The calculated distance to the site's neighbours and change in volume per atom of a set of point defects in crystals that contain bismuth

Here are 6 point defects in crystals that contain bismuth, each with its distance to the site's neighbours and change in volume per atom as calculated using PET-OMat-S in UPET.

\begin{tabular}{lrrrr}
\hline
crystal & crystal structure & defect & mean distance to neighbours (Å) & change in volume (\%) \\
\hline
AlGaBiSb & P3m1 & Zn-doped, +0.75\% biaxial strain in the (0001) plane, cell of 36 atoms & 2.714 & -0.20 \\
In2Pd2Bi & P3m1 & 8.33\% Pb & 2.943 & 0.99 \\
ScBiO3 & R3c & Hf-doped, cell of 30 atoms & 2.106 & 0.28 \\
NiAuSn6Bi2 & C2 & 16.7\% In & 3.103 & -0.68 \\
In7Au4Bi & Amm2 & 7.14\% Sn & 2.948 & 0.34 \\
PtBi2 & Pa-3 & 25\% Zn & 2.932 & 2.00 \\
\hline
\end{tabular}

The change in volume per atom spans the range from −0.68 % for NiAuSn6Bi2 with 16.7% In to 2.00 % for PtBi2 with 25% Zn. There is no obvious pattern linking the distance to the site's neighbours to the change in volume per atom in this set. In7Au4Bi with 7.14% Sn (2.948 Å) and PtBi2 with 25% Zn (2.932 Å) are a near match in distance to the site's neighbours. In change in volume per atom, however, they stand well apart, at 0.34 % and 2.00 %.